Crystals of space group Cmm2: lattice parameter a and lattice parameter b

This brief covers 6 crystals of space group Cmm2. Their lattice parameter a and lattice parameter b were calculated with PBE+D3(BJ), run in CP2K. Unlike the other columns, the mean atomic mass comes from the formula alone. These results say nothing about whether every crystal listed can be made, and some of them exist only on paper.

| crystal | mean atomic mass (u) | a (Å) | b (Å) |
|---|---|---|---|
| Al2In2Sb3As | 90.48 | 8.80 | 8.838 |
| Zn3CdTe2Se2 | 90.21 | 8.48 | 8.535 |
| Zn3CdTe2S2 | 78.48 | 8.27 | 8.375 |
| Zn3CdTeSe2S | 78.27 | 8.23 | 8.254 |
| Zn6Cd2Te2SeS5 | 69.47 | 8.08 | 8.119 |
| SiGeSn2O8 | 38.84 | 6.45 | 6.461 |

Al2In2Sb3As has the largest lattice parameter a (8.80 Å), while SiGeSn2O8 has the smallest lattice parameter a (6.45 Å). Without exception, ranking the crystals by lattice parameter a gives the same sequence as ranking them by mean atomic mass.